### Films that contain iron: maximum atomic spin moment and density of states near the Fermi level

Listed here are 6 films that contain iron together with their maximum atomic spin moment and density of states near the Fermi level, each calculated with r2SCAN+rVV10 in the unnamed code. Structural relaxation was carried out separately, with PBEsol, before the present calculations.

| crystal | crystal structure | film | max. spin moment of an atom (μB) | DOS within 0.2 eV of the Fermi level (states/eV per atom) |
|---|---|---|---|---|
| FeNi(110) | P4/mmm | 8.7 Å | 3.159 | 0.73 |
| Fe2O3(0001) | R-3c | 6.6 Å | 3.237 | 0.55 |
| LaFeSi(100) | P4/nmm | 6.1 Å | 2.007 | 0.53 |
| FeNi2(110) | I4/mmm | 7.0 Å | 3.221 | 0.87 |
| GaFe3(111) | Cu3Au type | 8.3 Å | 2.793 | 0.63 |
| ThFe2SiC(100) | Cmcm | 5.8 Å | 1.718 | 0.75 |

FeNi2(110) shows the highest density of states near the Fermi level, 0.87 states/eV per atom, whereas LaFeSi(100) shows the lowest, 0.53 states/eV per atom. Comparing the density of states near the Fermi level with the maximum atomic spin moment across the table reveals no clear pattern.